## Table of calculated surface energy, ionisation energy and band gap for films that contain boron

All values of surface energy, ionisation energy and band gap in the table refer to 16 films that contain boron and were computed with the unnamed plane-wave code at the r2SCAN level.

```
crystal           crystal structure    film  surface energy (J/m²)  ionisation energy (eV)  band gap (eV)
YInB2N4(010)                     Cm   7.2 Å                    0.1                   4.354           1.50
CuBSe2(110)                   I-42d   7.4 Å                    0.3                   5.233           1.31
InBSbN(11-20)                   R3m   3.6 Å                    0.4                   4.926           1.68
AlBSb2(11-20)                   R3m   4.0 Å                    0.5                   5.376           1.33
AlGaBAs3(11-20)                P3m1   3.8 Å                    0.5                   5.745           1.94
Al3InBAs5(11-20)                R3m   7.9 Å                    0.6                   5.321           1.24
AlInBAs3(100)                  Imm2   7.6 Å                    0.6                   4.600           0.22
AlBP2(100)                     C2/m   5.9 Å                    0.7                   5.035           0.20
LaBC(100)                      I4mm   8.0 Å                    0.8                   1.922           0.58
InBPN(11-20)                   P3m1   5.1 Å                    0.8                   5.095           0.67
AlCu2BS4(100)                   I-4  10.1 Å                    1.2                   5.780           1.06
AlBPN(11-20)                   P3m1   6.3 Å                    1.4                   5.432           2.25
TaBO4(100)                 I4_1/amd   9.3 Å                    1.5                   7.578           3.44
BAs(110)                zinc blende  20.4 Å                    1.6                   5.247           0.53
BAsO4(100)                      I-4   6.9 Å                    2.0                   7.425           4.07
BN(11-20)                  wurtzite   7.7 Å                    2.4                   6.882           4.56
```

In general, a larger band gap goes along with a higher ionisation energy in this set. For YInB2N4(010) and BAs(110) the tendency does not hold. With 1.50 eV, the band gap of YInB2N4(010) is larger than the 0.53 eV of BAs(110), yet its ionisation energy, 4.354 eV, is lower than 5.247 eV. The ionisation energy ranges from 1.922 eV for LaBC(100) to 7.578 eV for TaBO4(100).